Computed effective electron mass and band gap of selected crystals that contain caesium

We report calculated effective electron mass and band gap for 7 crystals that contain caesium. Calculations used LDA in Quantum ESPRESSO. Crystal structures were relaxed beforehand with r2SCAN. Unlike the other columns, the mean atomic mass follows from the chemical formula rather than from calculation.

| crystal | structure | electron mass (mₑ) | mean atomic mass (u) | band gap (eV) |
|---|---|---|---|---|
| CsTlF3 | Fm-3m | 0.589 | 78.86 | 2.015 |
| CsTlCl3 | Fm-3m | 0.293 | 88.73 | 0.875 |
| CsPbBr3 | cubic perovskite | 0.202 | 115.96 | 1.525 |
| CsAuBr3 | I4/mmm | 0.185 | 113.92 | 0.603 |
| CsPbIBr2 | P4/mmm | 0.168 | 125.36 | 1.340 |
| CsPbI2Br | P4/mmm | 0.166 | 134.76 | 1.317 |
| CsPbI3 | cubic perovskite | 0.162 | 144.16 | 1.310 |

CsTlF3 has the largest effective electron mass in the table (0.589 mₑ), and CsPbI3 has the smallest effective electron mass (0.162 mₑ). A larger effective electron mass is mostly accompanied by a lower mean atomic mass. CsPbBr3 deviates from this trend: its effective electron mass (0.202 mₑ) exceeds that of CsAuBr3 (0.185 mₑ), yet its mean atomic mass (115.96 u) is higher than that of CsAuBr3 (113.92 u). For the subset of 4 crystals that contain lead, the mean effective electron mass is 0.175 mₑ. For the remaining crystals it is 0.356 mₑ.

LDA generally underestimates band gaps relative to experiment.